The table lists the surface energy and work function of 10 films that contain nitrogen. All values were calculated with PBE in Quantum ESPRESSO 7.5.

```
crystal,crystal structure,film,surface energy (J/m²),work function (eV)
TaN(10-10),NiAs type,10.1 Å,1.7,4.395
HfTiN2(001),Pmmn,15.8 Å,2.3,3.748
AlWN2(11-20),P3m1,9.0 Å,1.2,3.645
TiTaN(100),Cmmm,10.5 Å,2.3,3.489
ZrTi5N6(010),C2/m,4.6 Å,2.8,3.361
Ti2N(001),rutile,9.1 Å,2.7,3.176
Y2Sc3N5(100),C2/m,9.5 Å,2.8,3.035
Ti6CN5(010),C2/m,13.6 Å,2.6,3.031
HfTi2CN2(010),Immm,6.7 Å,1.3,2.951
Zr2HfCN2(110),I4mm,4.6 Å,1.6,2.581
```

The table shows no clear relation between the work function and the surface energy. The crystals that contain carbon number 3. They have a mean work function of 2.854 eV. For the rest it is 3.550 eV.